Calculated density of states near the Fermi level, mean nearest-neighbour distance and maximum zone-centre phonon frequency without LO shift of crystals that contain palladium

We calculated the density of states near the Fermi level, mean nearest-neighbour distance and maximum zone-centre phonon frequency without LO shift of 11 crystals that contain palladium with r2SCAN in VASP, and the table summarizes the results.

```
crystal      structure  DOS within 0.2 eV of the Fermi level (states/eV per atom)  mean nearest-neighbour distance (Å)  max. phonon at Γ, no LO shift (cm⁻¹)
CuAgPdBi         F-43m                                                        0.3                               2.8598                                   123
In2Pd     antifluorite                                                        0.4                               2.7727                                   151
PdBi         NiAs type                                                        0.4                               2.8518                                   175
Ga2Pd     antifluorite                                                        0.4                               2.5637                                   178
YPd3        Cu3Au type                                                        0.4                               2.8984                                   185
AlPd3       Cu3Au type                                                        0.8                               2.7399                                   232
MgPd         CsCl type                                                        0.4                               2.7320                                   243
MgPd            P4/mmm                                                        0.3                               2.7336                                   253
Al3Pd2           P-3m1                                                        0.2                               2.5305                                   338
ThPd2Si2        I4/mmm                                                        0.4                               2.5849                                   412
CoPdO2            R-3m                                                        0.1                               1.9218                                   714
```

The maximum zone-centre phonon frequency without LO shift and the mean nearest-neighbour distance tend to move in opposite directions here: a higher maximum zone-centre phonon frequency without LO shift usually comes with a smaller mean nearest-neighbour distance. The trend does not hold for YPd3 and In2Pd. The maximum zone-centre phonon frequency without LO shift is 185 cm⁻¹ for YPd3 and 151 cm⁻¹ for In2Pd, while the mean nearest-neighbour distance is 2.8984 Å and 2.7727 Å respectively, so the mean nearest-neighbour distance of YPd3 is larger. The same kind of deviation appears when MgPd (P4/mmm) is compared with Ga2Pd. The maximum zone-centre phonon frequency without LO shift is higher for MgPd (P4/mmm) than for Ga2Pd, at 253 cm⁻¹ and 178 cm⁻¹ respectively, whereas the mean nearest-neighbour distance is larger for MgPd (P4/mmm) than for Ga2Pd, at 2.7336 Å against 2.5637 Å. YPd3 has the largest mean nearest-neighbour distance in the table (2.8984 Å), and CoPdO2 the smallest (1.9218 Å).